**Films that contain germanium with their calculated surface energy and mean nearest-neighbour distance**

For each of 17 films that contain germanium, the table shows the surface energy and mean nearest-neighbour distance. These figures were computed with PBEsol, using GPAW.

```
crystal,crystal structure,film,surface energy (J/m²),mean nearest-neighbour distance (Å)
Ru2SiGe(100),P2_1,4.8 Å,1.966,2.4198
MgGeSb2(11-20),P3m1,8.9 Å,0.280,2.6328
GeO2(001),I4_1/amd,6.8 Å,1.930,1.8976
Ge3C(11-20),R3m,3.6 Å,0.575,2.0178
ZnGeN2(100),Pna2_1,8.2 Å,1.773,1.8449
BaGe2(110),I4_1/amd,8.4 Å,0.615,2.7450
Cu2GeS3(010),Cc,11.2 Å,0.497,2.2363
TiGeSb(100),P4/nmm,3.7 Å,1.303,2.6215
CoIrGe2(100),P2_1,9.5 Å,1.773,2.3817
WSiGe(100),P4/nmm,11.4 Å,2.542,2.5825
NiPd2RuGe2(100),P4/nmm,7.3 Å,1.599,2.4367
Ta2NbGe6(001),C222,20.2 Å,2.057,2.6232
Sr2Ca2SiGe(100),Pmn2_1,4.9 Å,0.591,2.9329
BaMgGe(100),P4/nmm,11.6 Å,0.843,2.9591
BaMg2Ge2(100),I4/mmm,9.2 Å,0.887,2.7965
PtIrGe2(100),Pmn2_1,3.7 Å,1.279,2.4644
Ge5C(11-20),P3m1,5.7 Å,0.552,2.2089
```

The mean nearest-neighbour distance and the surface energy show no clear relation in this table. The mean nearest-neighbour distance of MgGeSb2(11-20) is 2.6328 Å, close to the 2.6232 Å of Ta2NbGe6(001). The surface energy, however, is 0.280 J/m² for MgGeSb2(11-20) and 2.057 J/m² for Ta2NbGe6(001).